# Calculated band gap and formation energy of crystals that contain zinc

Listed here are 10 crystals that contain zinc with their band gap and formation energy, calculated with PBEsol in SIESTA.

| crystal | structure | band gap (eV) | formation energy (eV/atom) |
|---|---|---|---|
| Y4MgZnS8 | F-43m | 1.0 | -1.9528 |
| ZnSiN2 | Pna2_1 | 3.6 | -1.0834 |
| Zn2Co2Ru2SiGe | P-4m2 | 0.0 | -0.2632 |
| Zn2CdO3 | Cmc2_1 | 0.3 | -1.4762 |
| BaZnGaPt | R3m | 0.0 | -0.6126 |
| MgZnCd2O4 | Cmc2_1 | 0.6 | -1.5755 |
| LaZnRu2 | P6_3/mmc | 0.0 | -0.1079 |
| Mn3ZnGe2 | P6/mmm | 0.0 | 0.0932 |
| ZnInCdPt | P4mm | 0.0 | -0.2302 |
| Zn4CdTe4S | Imm2 | 1.0 | -0.3298 |

Where the band gap is larger, the formation energy is usually lower. For Zn4CdTe4S and Zn2CdO3 the order is not as expected. Zn4CdTe4S has a larger band gap (1.0 eV against 0.3 eV) and a higher formation energy (-0.3298 eV/atom against -1.4762 eV/atom). ZnSiN2 and MgZnCd2O4 likewise depart from the trend. Of the two, ZnSiN2 has the larger band gap (3.6 eV and 0.6 eV). The formation energy of ZnSiN2 (-1.0834 eV/atom) is nonetheless higher than that of MgZnCd2O4 (-1.5755 eV/atom). Of all entries, Mn3ZnGe2 has the highest formation energy (0.0932 eV/atom). Y4MgZnS8 has the lowest (-1.9528 eV/atom).